Calculations with RPBE in GPAW 26.7.0 provided the minimum direct gap and electron affinity of the 18 films with (100) faces collected in the following table. The atomic positions and cell shapes were taken from earlier relaxations carried out with PBEsol.

| crystal | crystal structure | film | minimum direct gap (eV) | electron affinity (eV) |
|---|---|---|---|---|
| Cd4HgTe5(100) | I-4 | 20.5 Å | 0.7 | 4.14 |
| GaInTe5(100) | I-4 | 15.9 Å | 1.0 | 4.31 |
| Sn2SeS(100) | Pmn2_1 | 4.1 Å | 1.1 | 3.82 |
| CuAgAs2S2(100) | Pmn2_1 | 5.7 Å | 1.1 | 3.70 |
| Al3BiAs2(100) | I-4m2 | 4.2 Å | 1.2 | 3.23 |
| AgIO4(100) | I-42m | 5.2 Å | 1.3 | 5.57 |
| Al5As2P3(100) | Imm2 | 7.9 Å | 1.4 | 4.20 |
| Si2Sn(100) | I4_1/amd | 4.1 Å, H-capped | 1.4 | 3.18 |
| In2SeS(100) | Pmn2_1 | 4.0 Å | 1.5 | 4.02 |
| Zn6TeSe3S2(100) | C2 | 17.9 Å | 1.8 | 3.64 |
| GeSnO4(100) | P-42_1m | 9.2 Å | 1.8 | 6.07 |
| Zn4CdSe4S(100) | Imm2 | 6.0 Å | 2.1 | 3.53 |
| K2PtH4(100) | I4/mmm | 14.2 Å | 2.8 | 2.15 |
| Sr2ZrTiO6(100) | I4/m | 11.2 Å | 3.0 | 3.06 |
| Al3InO6(100) | – | 12 Å, In at the surface | 3.2 | 3.11 |
| ZnCl2(100) | Pna2_1 | 9.6 Å | 3.4 | 3.47 |
| Li2GeO3(100) | Cmc2_1 | 4.8 Å | 3.8 | 2.13 |
| HfO2(100) | P4_2/nmc | 10.7 Å | 3.8 | 1.69 |

For Zn4CdSe4S(100) the electron affinity is 3.53 eV and for ZnCl2(100) it is 3.47 eV, almost the same value, while the minimum direct gap amounts to 2.1 eV for the former and 3.4 eV for the latter. The electron affinity and the minimum direct gap vary largely in opposite directions: a larger electron affinity usually coincides with a smaller minimum direct gap. One deviation concerns GeSnO4(100) and CuAgAs2S2(100). The electron affinity is larger for GeSnO4(100), at 6.07 eV against 3.70 eV, but the minimum direct gap of GeSnO4(100), 1.8 eV, is larger than that of CuAgAs2S2(100), 1.1 eV. Another exception concerns In2SeS(100), whose electron affinity of 4.02 eV is larger than the 3.23 eV of Al3BiAs2(100), while its minimum direct gap of 1.5 eV is nonetheless larger than the 1.2 eV of Al3BiAs2(100).